We calculated band gap and effective electron mass for 6 crystals that contain zinc. The method was EV93. The program was VASP 6.6.1. The results are listed below. The input structures had been relaxed with r2SCAN. Unlike the other columns, the mean atomic mass needs no calculation. It is fixed by the formula.

| crystal | band gap (eV) | mean atomic mass (u) | electron mass (mₑ) |
|---|---|---|---|
| Zn2CdHgSe4 (R3m) | 0.684 | 94.96 | 0.09 |
| ZnCd4Te3Se2 (R3m) | 0.879 | 105.58 | 0.12 |
| Zn2CdHgS4 (R3m) | 1.275 | 71.50 | 0.17 |
| Zn2AlCuTe4 (I-42m) | 1.581 | 91.46 | 0.14 |
| MgZnAlCuTe4 (I-4) | 1.777 | 86.33 | 0.17 |
| Zn2GaIn3O8 (R-3m) | 1.938 | 48.07 | 0.23 |

Where the effective electron mass is larger, the band gap is usually larger too. Zn2CdHgS4 and Zn2AlCuTe4 are one exception to this. The effective electron mass of Zn2CdHgS4 is larger (0.17 mₑ against 0.14 mₑ). Its band gap is smaller (1.275 eV against 1.581 eV). For the 3 crystals that contain cadmium, the band gap averages 0.946 eV. For all others it averages 1.765 eV. The band gap ranges from 0.684 eV for Zn2CdHgSe4 to 1.938 eV for Zn2GaIn3O8.